The table below lists the distance to the site's neighbours, change in volume per atom and substitution energy of 10 point defects in crystals that contain silicon, all calculated with PBE in VASP 6.6.1.

```
crystal     crystal structure                                                            defect  mean distance to neighbours (Å)  change in volume (%)  substitution energy (eV)
Si3C2                    R-3m                                         N-doped, cell of 40 atoms                            1.952                  −0.7                     −0.15
Mo3Si                   Fm-3m                                        In-doped, cell of 32 atoms                            2.775                   1.8                      2.11
ZrHfTi2Si8                 Cm                                        Sb-doped, cell of 24 atoms                            2.702                   3.2                      1.74
Co4SiGe3                   R3                                        Ga-doped, cell of 32 atoms                            2.668                   0.8                      0.43
Ni2SiO4                spinel                                        Sb-doped, cell of 28 atoms                            2.263                   5.8                      1.43
WSi2                   I4/mmm                                        Sn-doped, cell of 27 atoms                            2.719                   2.6                      2.28
Si3GeO8                    P1                                        Al-doped, cell of 24 atoms                            1.747                   2.7                      2.28
MgSiO3                    R3c                                         F-doped, cell of 40 atoms                            2.099                   4.5                      2.50
Be2SiGeAs4                I-4                                        Ga-doped, cell of 40 atoms                            2.459                   0.4                      0.14
SiC                     I-4m2  N-doped, +1% biaxial strain in the (001) plane, cell of 32 atoms                            1.931                  −0.6                     −0.38
```

There is a general trend in the table for the change in volume per atom to be larger where the substitution energy is higher. An example that goes the other way: the substitution energy of Sn-doped WSi2 (2.28 eV) is higher than that of Sb-doped Ni2SiO4 (1.43 eV), and still Sn-doped WSi2 has a smaller change in volume per atom, 2.6 % compared with 5.8 %. Of the crystals in the table, 3 contain oxygen. Their mean change in volume per atom is 4.3 %, while the rest average 1.1 %. At the upper end of the change in volume per atom range is Sb-doped Ni2SiO4, with 5.8 %. At the lower end is N-doped Si3C2, with −0.7 %.